## Crystals of two elements: band gaps

Here we compare band gaps for 11 crystals of two elements. The values come from calculations with sX-LDA, run in VASP 6.6.1. The geometry was not relaxed here. That step used HSE06 beforehand. Unlike the other values, the mean atomic mass is not computed. It is read off the formula.

| crystal | band gap (eV) | mean atomic mass (u) |
|---|---|---|
| HfO2 (P2_1/c) | 5.2 | 70 |
| ZnO (rock salt) | 3.0 | 41 |
| Mg3N2 (R-3c) | 1.9 | 20 |
| Al2Ru (Fddd) | 0.2 | 52 |
| SnS2 (I-42d) | 2.6 | 61 |
| TlCl (rock salt) | 2.8 | 120 |
| CdS (wurtzite) | 1.8 | 72 |
| TiSe2 (Pca2_1) | 0.6 | 69 |
| In2S3 (R-3c) | 1.0 | 65 |
| SiO2 (P4_12_12) | 7.1 | 20 |
| HfSe2 (Pca2_1) | 1.1 | 112 |

At the top of the range is SiO2, with the largest band gap: 7.1 eV. At the bottom is Al2Ru, with 0.2 eV. Knowing the band gap of a crystal here does not help predict its mean atomic mass. A mean band gap of 5.1 eV holds for the 3 crystals that contain oxygen. The remaining crystals average 1.5 eV.